The values in this table were calculated, not taken from elsewhere: minimum direct gaps for 12 crystals that contain calcium, from HSE06 runs in Quantum ESPRESSO 7.5. Before these runs, the structures had already been relaxed with r2SCAN. Unlike the other columns, the mean atomic mass came from the formula alone.

| crystal | structure | minimum direct gap (eV) | mean atomic mass (u) |
|---|---|---|---|
| CaZnHgS3 | P3m1 | 1.64 | 67.0 |
| CaWS4 | I4_1/a | 1.74 | 58.7 |
| CaWO4 | I4_1/a | 5.64 | 48.0 |
| CaMoN2 | P6_3/mmc | 1.72 | 41.0 |
| CaCo2S4 | spinel | 2.16 | 40.9 |
| CaCl2 | Pnnm | 6.98 | 37.0 |
| CaMoO4 | I4_1/a | 4.83 | 33.3 |
| CaCo2O4 | spinel | 3.56 | 31.7 |
| KCaF3 | cubic perovskite | 8.49 | 27.2 |
| CaF2 | rutile | 8.91 | 26.0 |
| CaSO4 | Cmcm | 8.62 | 22.7 |
| CaC2 | C2/c | 4.02 | 21.4 |

In terms of minimum direct gap, CaF2 was at the top with 8.91 eV and CaZnHgS3 at the bottom with 1.64 eV. There was a general tendency for a larger minimum direct gap to go with a lower mean atomic mass. This did not hold for CaWO4 compared with CaCo2O4. With a larger minimum direct gap of 5.64 eV against 3.56 eV, CaWO4 still had a higher mean atomic mass, 48.0 u against 31.7 u.